## Computed density and mean nearest-neighbour distance for a set of crystals that contain tin

Values of density and mean nearest-neighbour distance are given for 13 crystals that contain tin. They were obtained from rev-vdW-DF2 calculations run in VASP. The mean atomic mass is not a calculated result. It follows from the chemical formula.

```
crystal	density (g/cm³)	mean atomic mass (u)	mean nearest-neighbour distance (Å)
NiCuPdSn (Pmn2_1)	10.0	86.8	2.66
MgAgAuSn (F-43m)	9.5	112.0	2.94
Hg4SnTe4Se (R3m)	9.0	151.0	3.01
BaSn2PbO6 (Amm2)	7.9	67.8	2.18
SnPbO2 (Pmm2)	7.7	89.5	2.25
Sn4Te7Se (P3m1)	6.5	120.6	3.04
GeSnC2 (R3m)	6.3	53.8	2.04
GeSnTeSe (Pmn2_1)	5.9	99.5	2.76
Ge3SnSe4 (Pm-3m)	5.7	81.6	2.87
GeSnSe2 (Pm)	5.7	87.3	2.67
GeSnPI (Pmn2_1)	5.2	87.3	2.65
SnF2 (P2_12_12_1)	5.0	52.2	2.15
Cu2SiSnO4 (Cm)	4.6	42.2	1.90
```

The table shows a broad positive relation between mean nearest-neighbour distance and mean atomic mass: a larger mean nearest-neighbour distance usually accompanies a higher mean atomic mass. An exception is Ge3SnSe4: its mean nearest-neighbour distance is larger than that of SnPbO2 (2.87 Å against 2.25 Å), yet its mean atomic mass is lower (81.6 u against 89.5 u). The mean nearest-neighbour distance is largest for Sn4Te7Se and smallest for Cu2SiSnO4, at 3.04 Å and 1.90 Å respectively.